This report covers 15 films that contain oxygen. Their band gap, electron affinity and ionisation energy were obtained from r2SCAN calculations carried out in the unnamed code and are given in the following table. Prior to these calculations, the crystal structures had been relaxed with PBEsol.

```
crystal             crystal structure    film  band gap (eV)  electron affinity (eV)  ionisation energy (eV)
HfTiO4(010)                        Pc   9.9 Å            3.5                   4.130                     7.6
ZnGeO3(11-20)                     R-3   7.5 Å            2.6                   4.971                     7.5
CdSnO3(11-20)                     R-3   8.2 Å            1.7                   5.426                     7.1
Cd2H2BrClO2(11-20)               P3m1   9.2 Å            3.2                   3.856                     7.1
MgGaInO4(11-20)                   R3m   5.0 Å            2.1                   3.908                     6.0
ScZnInO4(11-20)                   R3m   5.1 Å            2.2                   3.376                     5.6
TiSiN2O(010)                       Cc   5.8 Å            2.3                   3.085                     5.4
Ag2O(111)                       Pn-3m   8.1 Å            0.8                   4.369                     5.1
Cu2O(111)                       Pn-3m   7.3 Å            0.8                   4.056                     4.9
LaLuY2O6(11-20)                  P3m1   3.7 Å            3.3                   1.391                     4.7
Ca3CdO4(110)                   P4/mmm  11.9 Å            2.4                   1.881                     4.3
AlIn2Cu3O6(010)                  C2/m  14.2 Å            0.5                   3.552                     4.0
NaCoO2(11-20)                    R-3m   5.8 Å            0.5                   3.045                     3.6
TiWO4(100)                       Imm2   8.0 Å            0.2                   3.203                     3.4
TiNiO3(0001)                      R-3   4.5 Å            0.4                   1.919                     2.3
```

Crystals with a higher ionisation energy tend to have a larger band gap as well, although the relation is not strict. The comparison of CdSnO3(11-20) with LaLuY2O6(11-20) runs against this tendency. Although the ionisation energy of CdSnO3(11-20) is higher, at 7.1 eV compared with 4.7 eV, its band gap of 1.7 eV is smaller than the 3.3 eV of LaLuY2O6(11-20).